### Results for point defects in crystals that contain selenium: change in volume per atom and distance to the site's neighbours

The following 11 point defects in crystals that contain selenium were calculated with PET-MAD-S 1.6+D3(BJ) in UPET 0.3.1. The table gives their change in volume per atom and distance to the site's neighbours.

```
crystal    crystal structure                                            defect  change in volume (%)  mean distance to neighbours (Å)
Zn2SeS                   R3m                         P-doped, cell of 28 atoms                -0.640                           2.2818
Mo4SeS7                   Cm                                          12.5% Cr                -0.355                           2.3348
Cd4Se3S                P-43m                         P-doped, cell of 32 atoms                 0.207                           2.4769
W3MoSe4S4                 Pm                        Cl-doped, cell of 24 atoms                 0.142                           2.4908
Zr2HfSe6                C2/m                        Ta-doped, cell of 36 atoms                -0.978                           2.5937
GaCuSe2                I-42d                        Cd-doped, cell of 40 atoms                 1.847                           2.6117
GaInTeSe                 R3m  25% Hg, −2.4% biaxial strain in the (0001) plane                -1.173                           2.6663
W2Se3S                  P3m1                                          12.5% Bi                 4.380                           2.7571
MoTeSe                 P-6m2                        Sb-doped, cell of 24 atoms                -0.046                           2.7708
Sb2Te2Se                 P-1                        As-doped, cell of 30 atoms                -1.282                           2.9326
Sn2SeS3                 P3m1                                           16.7% I                 5.699                           3.0840
```

The change in volume per atom ranges from -1.282 % for As-doped Sb2Te2Se to 5.699 % for Sn2SeS3 with 16.7% I. The data give no clear connection between change in volume per atom and distance to the site's neighbours.